## Films with (010) faces, density of states near the Fermi level and work function

The numbers in this table are calculated, not measured: density of states near the Fermi level and work function for 17 films with (010) faces, from PBE runs in SIESTA 5.4.2. Structures come from an earlier relaxation with PBEsol.

```json
[
  {"crystal": "Ni2Pd3PtSi3(010)", "crystal structure": "Amm2", "film": "15.9 Å", "DOS within 0.2 eV of the Fermi level (states/eV per atom)": 0.29, "work function (eV)": 4.55},
  {"crystal": "Ti5VC6(010)", "crystal structure": "C2/m", "film": "13.6 Å", "DOS within 0.2 eV of the Fermi level (states/eV per atom)": 0.31, "work function (eV)": 3.35},
  {"crystal": "CoPtSi2(010)", "crystal structure": "Pmc2_1", "film": "11.8 Å", "DOS within 0.2 eV of the Fermi level (states/eV per atom)": 0.31, "work function (eV)": 4.55},
  {"crystal": "Ta2GeTe(010)", "crystal structure": "Imm2", "film": "7.2 Å", "DOS within 0.2 eV of the Fermi level (states/eV per atom)": 0.53, "work function (eV)": 4.12},
  {"crystal": "TaNb2CN2(010)", "crystal structure": "Imm2", "film": "6.6 Å", "DOS within 0.2 eV of the Fermi level (states/eV per atom)": 0.56, "work function (eV)": 2.82},
  {"crystal": "Co2Pd4Si3(010)", "crystal structure": "Amm2", "film": "20.6 Å", "DOS within 0.2 eV of the Fermi level (states/eV per atom)": 0.61, "work function (eV)": 4.61},
  {"crystal": "HfWO4(010)", "crystal structure": "Cmmm", "film": "13.9 Å", "DOS within 0.2 eV of the Fermi level (states/eV per atom)": 0.67, "work function (eV)": 3.51},
  {"crystal": "NbVS4(010)", "crystal structure": "Cmmm", "film": "12.4 Å", "DOS within 0.2 eV of the Fermi level (states/eV per atom)": 0.68, "work function (eV)": 5.29},
  {"crystal": "TiNbGe2(010)", "crystal structure": "Cmmm", "film": "4.7 Å", "DOS within 0.2 eV of the Fermi level (states/eV per atom)": 0.70, "work function (eV)": 3.47},
  {"crystal": "MnFeP2(010)", "crystal structure": "Pmn2_1", "film": "15.5 Å", "DOS within 0.2 eV of the Fermi level (states/eV per atom)": 0.71, "work function (eV)": 4.67},
  {"crystal": "NbPt2(010)", "crystal structure": "Immm", "film": "4.0 Å", "DOS within 0.2 eV of the Fermi level (states/eV per atom)": 0.72, "work function (eV)": 5.21},
  {"crystal": "ScVSi2Ge2(010)", "crystal structure": "Amm2", "film": "5.4 Å", "DOS within 0.2 eV of the Fermi level (states/eV per atom)": 0.77, "work function (eV)": 4.00},
  {"crystal": "MgScGe2(010)", "crystal structure": "Amm2", "film": "4.0 Å", "DOS within 0.2 eV of the Fermi level (states/eV per atom)": 0.78, "work function (eV)": 3.77},
  {"crystal": "TaVH(010)", "crystal structure": "Cm", "film": "8.1 Å", "DOS within 0.2 eV of the Fermi level (states/eV per atom)": 0.84, "work function (eV)": 3.11},
  {"crystal": "Fe5Ni(010)", "crystal structure": "Cmmm", "film": "5.9 Å", "DOS within 0.2 eV of the Fermi level (states/eV per atom)": 0.90, "work function (eV)": 4.66},
  {"crystal": "NbW4(010)", "crystal structure": "Fmmm", "film": "4.5 Å", "DOS within 0.2 eV of the Fermi level (states/eV per atom)": 1.04, "work function (eV)": 4.24},
  {"crystal": "HfTiSi2(010)", "crystal structure": "Pmc2_1", "film": "5.1 Å", "DOS within 0.2 eV of the Fermi level (states/eV per atom)": 1.08, "work function (eV)": 3.86}
]
```

The density of states near the Fermi level runs from 0.29 states/eV per atom for Ni2Pd3PtSi3(010) up to 1.08 states/eV per atom for HfTiSi2(010). Knowing the density of states near the Fermi level here doesn't tell you much about the work function. A close match in density of states near the Fermi level doesn't mean a close work function. Compare TiNbGe2(010) (0.70 states/eV per atom, 3.47 eV) with MnFeP2(010) (0.71 states/eV per atom, 4.67 eV). Splitting the table: the 3 crystals that contain platinum average 0.44 states/eV per atom in density of states near the Fermi level, the rest 0.73 states/eV per atom.